Using VASP with PBEsol, we calculated the work function, surface energy and density of states near the Fermi level of 12 films with (110) faces. Here are the numbers.

| crystal | crystal structure | film | work function (eV) | surface energy (J/m²) | DOS within 0.2 eV of the Fermi level (states/eV per atom) |
|---|---|---|---|---|---|
| IrRuSiGe(110) | P4mm | 4.1 Å | 5.08 | 1.685 | 0.91 |
| MnRh2Ge(110) | Heusler | 8.5 Å | 4.77 | 1.628 | 0.59 |
| TaWO4(110) | I4_1md | 4.9 Å | 4.65 | 1.637 | 0.37 |
| Ga2Pt(110) | antifluorite | 4.2 Å | 4.61 | 1.157 | 0.52 |
| Ni3Sn4(110) | C2/m | 3.8 Å | 4.44 | 1.252 | 0.74 |
| W3Mo2(110) | C2/m | 4.2 Å | 4.37 | 3.434 | 0.99 |
| HfTiC2(110) | P4/mmm | 8.9 Å | 4.16 | 1.856 | 0.18 |
| Ti2ZnAg(110) | P4/mmm | 4.0 Å | 4.03 | 1.711 | 1.26 |
| YSb(110) | rock salt | 13.0 Å | 4.00 | 1.166 | 0.26 |
| V2N(110) | I4_1/amd | 4.2 Å | 3.76 | 3.107 | 1.17 |
| HfTi2CN2(110) | I4/mmm | 4.4 Å | 2.79 | 1.635 | 0.46 |
| ZrHf2Ti2N5(110) | I4/mmm | 8.8 Å | 2.31 | 1.601 | 0.45 |

Of all the crystals listed, IrRuSiGe(110) has the largest work function at 5.08 eV, while ZrHf2Ti2N5(110) has the smallest at 2.31 eV. In this table there is no clear relation between the work function and the density of states near the Fermi level. If we take only the 3 crystals that contain nitrogen, the mean work function is 2.95 eV. For the rest it is 4.46 eV. The work function barely differs between Ti2ZnAg(110) (4.03 eV) and YSb(110) (4.00 eV), yet the density of states near the Fermi level is 1.26 states/eV per atom for the first and 0.26 states/eV per atom for the second.